This table reports the density and volume per atom of 8 crystals of space group Pm that contain sulfur, calculated with LDA using SIESTA.

| crystal | density (g/cm³) | volume per atom (Å³) |
|---|---|---|
| ReWSe2S2 | 9.12 | 18.0 |
| TaWTe2S2 | 8.67 | 21.8 |
| NbW3Se4S4 | 8.09 | 18.6 |
| ZrHf3Se3S5 | 6.60 | 21.5 |
| MoSeS | 6.23 | 18.4 |
| Sn2TeS | 5.83 | 28.3 |
| Zr4Te2Se3S3 | 5.50 | 24.0 |
| Ge2TeS | 5.36 | 23.6 |

In most cases, a higher density goes together with a smaller volume per atom. Compared with MoSeS, TaWTe2S2 has a higher density (8.67 g/cm³ vs. 6.23 g/cm³) and still a larger volume per atom (21.8 Å³ vs. 18.4 Å³), contrary to the trend. Because density equals the mean atomic mass divided by the volume per atom, TaWTe2S2 can be denser than MoSeS while having the larger volume per atom. Its atoms weigh 114 u on average against 69 u, and this accounts for the difference. A further counterexample is given by Sn2TeS relative to Ge2TeS. Here the higher density belongs to Sn2TeS (5.83 g/cm³ vs. 5.36 g/cm³), and yet Sn2TeS has a larger volume per atom, 28.3 Å³ as opposed to 23.6 Å³. The mean atomic mass explains why Sn2TeS is denser than Ge2TeS even though it takes up more volume per atom. At 99 u against 76 u, the heavier atoms of Sn2TeS raise its density above that of Ge2TeS. Averaged over the 4 entries that contain tellurium, the volume per atom is 24.4 Å³, whereas the remaining crystals average 19.1 Å³.